### Results for crystals that contain nitrogen: formation energy, volume per atom and effective hole mass

The table below lists the formation energy, volume per atom and effective hole mass of 9 crystals that contain nitrogen, as calculated with PBE in VASP 6.6.1.

\begin{tabular}{lrrr}
\hline
crystal & formation energy (eV/atom) & volume per atom (Å³) & hole mass (mₑ) \\
\hline
Sc2AlN3 (R3) & -1.548 & 12.640 & 0.55 \\
AlB4N5 (R3m) & -0.998 & 6.853 & 0.98 \\
V3Al3N8 (R-3m) & -0.796 & 9.826 & 0.58 \\
Zn6TeCN2 (Pmn2\_1) & 0.265 & 19.719 & 0.35 \\
Sc2Al2InN5 (R-3m) & -1.099 & 10.597 & 0.62 \\
Al5InN6 (C2/m) & -0.860 & 9.270 & 1.06 \\
Al2In5N7 (R-3m) & -0.008 & 11.717 & 0.71 \\
Ga3In2N5 (C2) & -0.210 & 13.346 & 0.17 \\
ScAl4Ga3N8 (R-3m) & -0.802 & 9.335 & 0.67 \\
\hline
\end{tabular}

The largest effective hole mass in this set belongs to Al5InN6 (1.06 mₑ), and the smallest effective hole mass belongs to Ga3In2N5 (0.17 mₑ). As a broad tendency, the crystals with a larger volume per atom are the ones with a smaller effective hole mass, though not in every case.

The tendency does not hold for Al2In5N7 and V3Al3N8. Here the crystal with the larger volume per atom is Al2In5N7 (11.717 Å³ against 9.826 Å³), but the effective hole mass of Al2In5N7 (0.71 mₑ) is larger than that of V3Al3N8 (0.58 mₑ). The comparison of Al5InN6 with ScAl4Ga3N8 shows that nearly equal volume per atom (9.270 Å³ against 9.335 Å³) can come with a clearly different effective hole mass (1.06 mₑ against 0.67 mₑ). Whether every crystal listed here can actually be made is not something these calculations reveal, and some are known only as hypothetical structures.